## Films that contain chlorine: mean nearest-neighbour distance and surface energy

PET-MAD-S 1.6 calculations in UPET give the mean nearest-neighbour distance and surface energy of the 8 films that contain chlorine listed here.

| crystal | crystal structure | film | mean nearest-neighbour distance (Å) | surface energy (J/m²) |
|---|---|---|---|---|
| ScCu2N2Cl(11-20) | P-6m2 | 9.5 Å | 2.030 | 0.689 |
| Y2Cl3(010) | C2/m | 5.8 Å | 2.668 | 0.662 |
| CsCl(110) | rock salt | 7.3 Å | 3.415 | 0.243 |
| Na3I2Cl(11-20) | P-3m1 | 8.8 Å | 2.904 | 0.235 |
| BaCl2(111) | fluorite | 16.7 Å | 3.164 | 0.233 |
| Cs2SnCl6(110) | Fm-3m | 11.0 Å | 2.707 | 0.125 |
| Cs2TeCl6(111) | Fm-3m | 18.7 Å | 2.808 | 0.089 |
| CuCl(110) | zinc blende | 9.4 Å | 2.262 | 0.058 |

- The highest surface energy in the table belongs to ScCu2N2Cl(11-20), 0.689 J/m², the lowest to CuCl(110), 0.058 J/m².
- Sorting by mean nearest-neighbour distance leaves the surface energy without any clear pattern.
- Averaged over the 3 crystals that contain caesium, the surface energy is 0.152 J/m², against 0.375 J/m² for the others.